### Table of calculated bulk modulus, Debye temperature, Poisson's ratio and volume per atom for crystals of space group R3m

For 15 crystals of space group R3m, the bulk modulus, Debye temperature, Poisson's ratio and volume per atom given in the table were obtained from MACE-MPA-0 calculations performed with MACE 0.3.16.

| crystal | bulk modulus (GPa) | elastic Debye temperature (K) | Poisson's ratio | volume per atom (Å³) |
|---|---|---|---|---|
| Ti2Nb2VN5 | 271.07 | 672.06 | 0.2970 | 9.90 |
| Zr2HfNb2N5 | 279.19 | 512.66 | 0.3306 | 11.62 |
| NbVPC | 183.81 | 502.84 | 0.3187 | 12.61 |
| Ta2Nb2SiC3 | 236.80 | 441.29 | 0.3227 | 12.74 |
| Al7As3P4 | 90.34 | 439.98 | 0.3076 | 21.80 |
| ZrNbSiC | 147.51 | 426.27 | 0.3175 | 15.32 |
| Ga5P4N | 82.00 | 377.36 | 0.2946 | 19.01 |
| CoNi3Pd4 | 175.83 | 371.20 | 0.3208 | 13.39 |
| Sn4SeSO6 | 70.39 | 326.90 | 0.2851 | 17.40 |
| CaZnO2 | 88.29 | 321.70 | 0.3896 | 15.21 |
| CuGeAsS | 61.32 | 280.97 | 0.3132 | 20.66 |
| InBAsN | 71.37 | 273.94 | 0.3490 | 15.44 |
| Al3InSbAs3 | 61.79 | 269.35 | 0.3207 | 26.25 |
| AlIn4Sb2As3 | 48.29 | 210.45 | 0.3171 | 31.02 |
| Zn2Pb3SeS4 | 41.79 | 194.35 | 0.3085 | 25.91 |

Among the crystals in the table, AlIn4Sb2As3 has the largest volume per atom (31.02 Å³), whereas Ti2Nb2VN5 has the smallest (9.90 Å³). Across the table, the volume per atom generally runs opposite to the bulk modulus: where the bulk modulus is higher, the volume per atom is usually smaller. This trend does not hold for every pair, however. Of Al7As3P4 and Sn4SeSO6, Al7As3P4 has the higher bulk modulus (90.34 GPa against 70.39 GPa), yet its volume per atom (21.80 Å³) is larger than that of Sn4SeSO6 (17.40 Å³). A mean volume per atom of 26.36 Å³ is found for the 3 crystals that contain aluminium, against 15.77 Å³ for the remaining crystals.